Calculated surface energy and ionisation energy for films that contain oxygen

These 12 films that contain oxygen are listed with their surface energy and ionisation energy, which we calculated with PBE in GPAW with local orbitals.

```
crystal      crystal structure    film  surface energy (J/m²)  ionisation energy (eV)
Ge2N2O(010)             Cmc2_1   5.8 Å                   1.44                    6.25
ZnSnO3(001)               C2/m   7.7 Å                   0.85                    7.57
SiO2(100)               rutile   4.2 Å                   1.09                    8.68
Al2O3(100)                C2/m  17.4 Å                   0.72                    6.95
ZrO2(001)               P2_1/c   8.0 Å                   1.42                    7.13
TeO2(010)           P2_12_12_1   5.1 Å                   0.43                    5.27
GeO2(0001)              P3_221   9.6 Å                   0.60                    8.08
AgIO4(110)               I-42m  11.1 Å                   0.20                    6.68
WPbO4(001)              I4_1/a   6.1 Å                   0.26                    7.28
ZrSiO4(001)             I4_1/a  10.6 Å                   1.04                    7.38
GePbO4(010)               Cmmm  13.7 Å                   0.64                    7.26
TiO2(010)                 Pnma   9.4 Å                   0.48                    7.31
```

Looking at ionisation energy, the range runs from 5.27 eV for TeO2(010) up to 8.68 eV for SiO2(100). In this table, surface energy and ionisation energy show no clear relation.